### Summary of formation energy, density of states near the Fermi level and volume per atom for crystals of three elements

Calculations with rev-vdW-DF2, carried out in VASP 6.6.1, provide the formation energy, density of states near the Fermi level and volume per atom of the 13 crystals of three elements listed below.

| crystal | structure | formation energy (eV/atom) | DOS within 0.2 eV of the Fermi level (states/eV per atom) | volume per atom (Å³) |
|---|---|---|---|---|
| TaAlSe4 | P-6m2 | -0.586 | 0.90 | 22.1 |
| PdMoTe4 | P2/m | -0.110 | 0.75 | 25.5 |
| ReSnS4 | P2/m | -0.405 | 0.63 | 20.1 |
| InNiAu2 | Pmmm | -0.075 | 0.59 | 16.6 |
| PtSbTe3 | R-3m | -0.191 | 0.50 | 27.4 |
| GePbSe3 | R3m | -0.215 | 0.46 | 24.7 |
| Al4Ni3Ru | P4/mmm | -0.688 | 0.37 | 12.3 |
| PdPtSe4 | P2/m | -0.339 | 0.36 | 20.2 |
| ZrMoTe4 | P-6m2 | -0.472 | 0.35 | 27.5 |
| NaMg2As2 | R-3m | -0.376 | 0.33 | 23.4 |
| InCuAu2 | Pmmm | -0.073 | 0.30 | 17.1 |
| HfWS4 | P3m1 | -1.122 | 0.28 | 20.0 |
| WSn2S6 | P-3m1 | -0.485 | 0.18 | 21.2 |

The highest density of states near the Fermi level in the table belongs to TaAlSe4 (0.90 states/eV per atom). The lowest belongs to WSn2S6 (0.18 states/eV per atom). No clear relation between density of states near the Fermi level and formation energy is apparent in this table.